This page collects the maximum zone-centre phonon frequency without LO shift, lattice parameter a and band gap of 6 crystals of space group P4/m that contain iodine, as calculated with PBE in VASP. Unlike the other columns, the mean atomic mass comes straight from the formula rather than from the calculations. Calculations with PBE generally underestimate band gaps compared with measurement. These results say nothing about whether every crystal here can actually be made. Some are known only from calculations.

| crystal | max. phonon at Γ, no LO shift (cm⁻¹) | a (Å) | band gap (eV) | mean atomic mass (u) |
|---|---|---|---|---|
| Na2CuSbI6 | 122 | 8.005 | 0.000 | 99 |
| LiAu2SbI6 | 329 | 8.413 | 0.191 | 128 |
| Na2LiSbI6 | 158 | 8.253 | 0.230 | 94 |
| LiAg2SbI6 | 270 | 8.308 | 0.244 | 111 |
| KNa2SbI6 | 235 | 8.770 | 0.277 | 97 |
| LiCu2SbI6 | 319 | 8.366 | 0.278 | 102 |

Crystals with a higher maximum zone-centre phonon frequency without LO shift mostly show a larger lattice parameter a as well, with some exceptions. This does not hold for LiCu2SbI6 and KNa2SbI6. The maximum zone-centre phonon frequency without LO shift of LiCu2SbI6 is higher (319 cm⁻¹ against 235 cm⁻¹), but its lattice parameter a of 8.366 Å is smaller than the 8.770 Å of KNa2SbI6. The series LiCu2SbI6 8.366 Å, LiAg2SbI6 8.308 Å, LiAu2SbI6 8.413 Å changes a single element down a group, but the lattice parameter a does not move in one direction along it. The lattice parameter a ranges from 8.005 Å for Na2CuSbI6 up to 8.770 Å for KNa2SbI6.